A look at minimum direct gaps in crystals of four elements

For 6 crystals of four elements, we calculated the minimum direct gaps with r2SCANh, using the unnamed code, and gathered the results in the table. The crystal structures were relaxed beforehand with PBE, a different method from the one used for these values. The mean atomic mass is simply worked out from the formula, not calculated like the other properties.

| crystal | structure | minimum direct gap (eV) | mean atomic mass (u) |
|---|---|---|---|
| ZrTiPb2O6 | P4/mmm | 3.4 | 65 |
| Ba2ZrTiO6 | P4/mmm | 3.5 | 51 |
| Sr2ZrTiO6 | P4/mmm | 3.7 | 41 |
| Ca2ZrTiO6 | P4/mmm | 3.8 | 32 |
| SrCaZr2O6 | P4/mmm | 5.1 | 41 |
| Li2TaPO6 | R-3 | 5.2 | 32 |

Of all the crystals here, Li2TaPO6 has the largest minimum direct gap (5.2 eV) and ZrTiPb2O6 the smallest (3.4 eV). A higher mean atomic mass mostly comes with a smaller minimum direct gap. The trend does not hold for SrCaZr2O6 and Ca2ZrTiO6. With 41 u against 32 u, SrCaZr2O6 is the one whose mean atomic mass is higher, but its minimum direct gap is larger (5.1 eV against 3.8 eV). Swap one element for the next one down its group, and the minimum direct gap goes down every time: Ca2ZrTiO6 3.8 eV, Sr2ZrTiO6 3.7 eV, Ba2ZrTiO6 3.5 eV.